The table below lists the Fermi velocity and maximum atomic spin moment of 9 crystals of two elements, all calculated with r2SCAN in VASP. Before these calculations, all structures had been relaxed with PBEsol.

```
crystal  structure  mean Fermi velocity (×10⁵ m/s)  max. spin moment of an atom (μB)
FePt        P4/mmm                           5.830                             3.250
CoNi     CsCl type                           3.547                             1.926
Fe3Co         Immm                           5.486                             2.757
CoRh          R-3m                           4.235                             2.115
Fe3Pt       P4/mmm                           3.265                             3.056
Ti3Ga        Fm-3m                           2.865                             1.353
CePt          Cmcm                           1.588                             0.725
VMn        WC type                           3.220                             2.734
Co3Cu        P-6m2                           3.006                             1.817
```

As a rough rule in this table, the Fermi velocity is higher for crystals whose maximum atomic spin moment is larger, although not every pair follows it. This does not hold for Fe3Pt and CoRh: the maximum atomic spin moment of Fe3Pt is larger (3.056 μB compared with 2.115 μB), but its Fermi velocity is lower, 3.265 ×10⁵ m/s against 4.235 ×10⁵ m/s. A further case that does not fit is VMn compared with CoNi: even with the larger maximum atomic spin moment of the two, 2.734 μB against 1.926 μB, VMn shows a lower Fermi velocity of 3.220 ×10⁵ m/s, while CoNi sits at 3.547 ×10⁵ m/s. Fe3Co and VMn are close in maximum atomic spin moment (2.757 μB compared with 2.734 μB) while their Fermi velocity values, 5.486 ×10⁵ m/s and 3.220 ×10⁵ m/s, are well apart. The mean maximum atomic spin moment is 3.021 μB over the 3 crystals that contain iron and 1.778 μB over the others.